We calculated the density of states near the Fermi level and density of 15 crystals that contain silver using LDA as implemented in VASP, and the results are collected in the following table. Unlike the other columns, the mean atomic mass was obtained from the formula rather than from the calculations.

| crystal | structure | DOS within 0.2 eV of the Fermi level (states/eV per atom) | mean atomic mass (u) | density (g/cm³) |
|---|---|---|---|---|
| AgRu | NiAs type | 1.40 | 104.5 | 11.96 |
| AgPtRu3 | R3m | 1.03 | 121.2 | 14.31 |
| Ag2O3 | Pn-3m | 0.71 | 52.7 | 7.28 |
| Ag2O | CdI2 type | 0.61 | 77.2 | 9.75 |
| In2AgSn | Cmmm | 0.47 | 114.1 | 8.40 |
| NiAg2Sn | Heusler | 0.47 | 98.3 | 10.34 |
| CaAg3 | I4/mmm | 0.42 | 90.9 | 8.12 |
| Ag2AuSn3 | Cmmm | 0.38 | 128.1 | 10.42 |
| AlCuAgPt | Pmmm | 0.37 | 98.4 | 11.79 |
| InAgAu3 | P3m1 | 0.32 | 162.7 | 14.01 |
| Ag3Sn | Pmmn | 0.27 | 110.6 | 10.46 |
| CdAg3 | I4/mmm | 0.26 | 109.0 | 10.83 |
| SrAg4P2 | R-3m | 0.13 | 83.0 | 7.48 |
| Ag2F | CdI2 type | 0.12 | 78.2 | 9.49 |
| LiAgH2 | I4_1/amd | 0.04 | 29.2 | 5.67 |

A higher mean atomic mass is mostly found in crystals whose density is also higher. Not all pairs follow the trend. For AgRu, the density is higher than for Ag2AuSn3 (11.96 g/cm³ against 10.42 g/cm³), while the mean atomic mass of AgRu (104.5 u) is lower than that of Ag2AuSn3 (128.1 u). Although its atoms are heavier, Ag2AuSn3 is the less dense of the two because they take up more room, with a volume per atom of 20.41 Å³ against 14.50 Å³ for AgRu. Another case of this kind is AlCuAgPt, whose density of 11.79 g/cm³ exceeds the 8.40 g/cm³ of In2AgSn, yet whose mean atomic mass of 98.4 u is lower than the corresponding 114.1 u. Despite heavier atoms, In2AgSn is less dense than AlCuAgPt. The reason is its larger volume per atom, 22.55 Å³ compared with 13.86 Å³ for AlCuAgPt. The density is highest for AgPtRu3 (14.31 g/cm³) and lowest for LiAgH2 (5.67 g/cm³).

Compared with measurement, LDA usually gives slightly smaller volumes and thus slightly too high densities.